The formation energy, mean nearest-neighbour distance and density of crystals that contain tellurium

Using VASP and rev-vdW-DF2, I worked out the formation energy, mean nearest-neighbour distance and density of 9 crystals that contain tellurium. The results are gathered in the table. No calculation lies behind the mean atomic mass. The formula fixes it.

\begin{tabular}{lrrrr}
\hline
crystal & formation energy (eV/atom) & mean atomic mass (u) & mean nearest-neighbour distance (Å) & density (g/cm³) \\
\hline
HfMoTe4 (P-6m2) & -0.43 & 130.81 & 2.813 & 7.91 \\
CrPtTeS (R3m) & -0.13 & 101.68 & 2.353 & 7.67 \\
Bi5SbTe9 (Cm) & -0.21 & 154.34 & 3.100 & 7.40 \\
Bi6Te3Se2S4 (Cm) & -0.32 & 128.19 & 2.877 & 7.20 \\
V2TeSe2 (R3m) & -0.44 & 77.49 & 2.574 & 6.09 \\
ZrHfTeSeS2 (Pm) & -1.40 & 90.07 & 2.630 & 5.97 \\
Nb4TeSe4S3 (P3m1) & -0.93 & 75.94 & 2.569 & 5.85 \\
CaCdTeO (Cmcm) & -1.22 & 74.02 & 2.476 & 5.42 \\
Te2S (Fmm2) & 0.13 & 95.75 & 2.495 & 5.21 \\
\hline
\end{tabular}

If I sort the table by density, HfMoTe4 comes out on top at 7.91 g/cm³ and Te2S at the bottom at 5.21 g/cm³. I see a general tendency for the density to be higher when the mean atomic mass is higher. It is a tendency, not a law. The tendency does not hold for Te2S compared with V2TeSe2. Although the mean atomic mass of Te2S is higher (95.75 u against 77.49 u), its density, 5.21 g/cm³, is lower than the 6.09 g/cm³ of V2TeSe2. The lower density of Te2S compared with V2TeSe2 comes down to volume alone. Its atoms are heavier, but they also take up more room, 30.49 Å³ per atom against 21.13 Å³. Dividing mean atomic mass by volume per atom gives the density, and the larger volume tips the balance.

A calculation of this kind cannot settle whether every crystal here can be made, and a few of them exist only on paper.